Using VASP with PBE, the mean nearest-neighbour distance, formation energy and density were calculated for 11 crystals of space group P-3m1 that contain selenium, and the table below presents them side by side.

```
crystal	mean nearest-neighbour distance (Å)	formation energy (eV/atom)	density (g/cm³)
HgPd2Se3	2.56	-0.313	8.21
ZnSn2Se3	2.88	-0.393	6.00
CrAuSe2	2.66	-0.162	8.46
Zr2InSe3	2.84	-1.008	5.96
Zn3Te2Se	2.79	-0.232	6.53
ZnSn2Te2Se	2.98	-0.283	6.28
Mg3SeS2	2.65	-1.357	3.18
Te2SeO9	1.87	-0.368	4.86
MgZn2Se2S	2.65	-0.677	5.04
MnCrSe2	2.63	-0.341	5.95
Al2GaInSe6	2.55	-0.538	4.71
```

The table suggests that the formation energy follows the density in the same direction, so that a higher density generally goes along with a higher formation energy. A counterexample is provided by Zr2InSe3, whose density of 5.96 g/cm³ is higher than the 4.86 g/cm³ of Te2SeO9, while its formation energy (-1.008 eV/atom) is nevertheless lower than the -0.368 eV/atom of Te2SeO9. Of all the crystals in the table, CrAuSe2 has the highest formation energy, at -0.162 eV/atom, whereas Mg3SeS2 has the lowest formation energy, at -1.357 eV/atom. PBE usually gives volumes slightly larger than measured ones, and so densities that are slightly too low.